Values of mean nearest-neighbour distances in crystals of space group R-3m

For 13 crystals of space group R-3m I have put together the mean nearest-neighbour distances below. None of these numbers are measured. They come from PBE calculations run in VASP. The mean atomic mass column did not need any calculation, since it comes straight from the chemical formula.

| crystal | mean nearest-neighbour distance (Å) | mean atomic mass (u) |
|---|---|---|
| Hf2PC | 2.414 | 100.0 |
| Sn5Se3S2 | 2.979 | 89.5 |
| Nb6Fe7 | 2.565 | 73.0 |
| Cu2ICl | 2.716 | 72.4 |
| LaYN2 | 2.529 | 64.0 |
| InFe2Co4Si | 2.392 | 61.3 |
| Y3Sc2N5 | 2.361 | 42.7 |
| Al3Cu2 | 2.587 | 41.6 |
| Mg4Cd3O7 | 2.228 | 39.0 |
| YSc2Ga2N5 | 2.235 | 38.8 |
| TiGeN2 | 2.176 | 37.1 |
| Ti3Si3N8 | 1.918 | 24.3 |
| CrAl2B6 | 1.916 | 19.0 |

There is a tendency for a larger mean nearest-neighbour distance to go with a higher mean atomic mass. It is a tendency, not a strict rule. An example that does not fit is Cu2ICl, whose mean nearest-neighbour distance of 2.716 Å is larger than the 2.414 Å of Hf2PC, while its mean atomic mass, at 72.4 u, is lower than the 100.0 u of Hf2PC. The mean nearest-neighbour distance ranges from 1.916 Å for CrAl2B6 up to 2.979 Å for Sn5Se3S2.